## Work function and density of states near the Fermi level, computed for films with (100) faces

Calculations with LDA in VASP 6.6.1 gave the work function and density of states near the Fermi level of 14 films with (100) faces shown in the table. All structures had been relaxed beforehand using r2SCAN.

```
crystal        crystal structure    film  work function (eV)  DOS within 0.2 eV of the Fermi level (states/eV per atom)
SrAl4(100)                I4/mmm   8.8 Å                3.88                                                       0.42
LaMg2Zn2(100)             I4/mmm   4.3 Å                3.61                                                       1.04
LaPd2Sb2(100)             P4/nmm   9.3 Å                4.40                                                       0.57
Cr2In(100)                I4/mmm   9.0 Å                4.31                                                       0.75
RuO2(100)                 rutile   4.5 Å                5.75                                                       0.96
Cu2Pt(100)                I4/mmm   6.9 Å                4.97                                                       0.51
SrPd2As2(100)             I4/mmm   6.5 Å                4.12                                                       0.47
LaRhGe3(100)                I4mm   8.8 Å                4.31                                                       0.49
CaPd2Ge2(100)             I4/mmm   4.3 Å                4.27                                                       0.72
Hf3Si2(100)               P4/mbm   3.5 Å                4.05                                                       1.30
AlCu3(100)                  Pmmn   6.3 Å                5.02                                                       0.43
ZnAl4Ni(100)                I422  12.1 Å                4.43                                                       0.44
NiCu2Ag(100)               I-4m2   7.4 Å                4.96                                                       0.63
Cd2SeS(100)               P4/nmm  10.0 Å                4.92                                                       0.08
```

The largest value of work function belongs to RuO2(100) (5.75 eV), the smallest to LaMg2Zn2(100) (3.61 eV). No clear dependence of work function on density of states near the Fermi level is apparent in these data.